We calculated the Poisson's ratio and Fermi velocity of 6 crystals that contain hafnium with PBE, using Quantum ESPRESSO. The results are listed below.

```
crystal   structure  Poisson's ratio  mean Fermi velocity (×10⁵ m/s)
Hf2NiRu     Heusler             0.36                            3.91
ZrHf           R-3m             0.32                            4.41
ZrHf        WC type             0.30                            3.16
HfIr3    Cu3Au type             0.27                            4.83
HfN       rock salt             0.26                           10.56
Hf2CN        P4/mmm             0.20                            8.99
```

Hf2NiRu has the highest Poisson's ratio in the table, 0.36, and Hf2CN has the lowest Poisson's ratio, 0.20. Compared pair by pair, the crystal whose Poisson's ratio is higher usually has the lower Fermi velocity. Hf2NiRu and ZrHf (WC type) run counter to this tendency. The Poisson's ratio of Hf2NiRu (0.36) exceeds that of ZrHf (WC type) (0.30), whereas the Fermi velocity of Hf2NiRu (3.91 ×10⁵ m/s) is higher than that of ZrHf (WC type) (3.16 ×10⁵ m/s).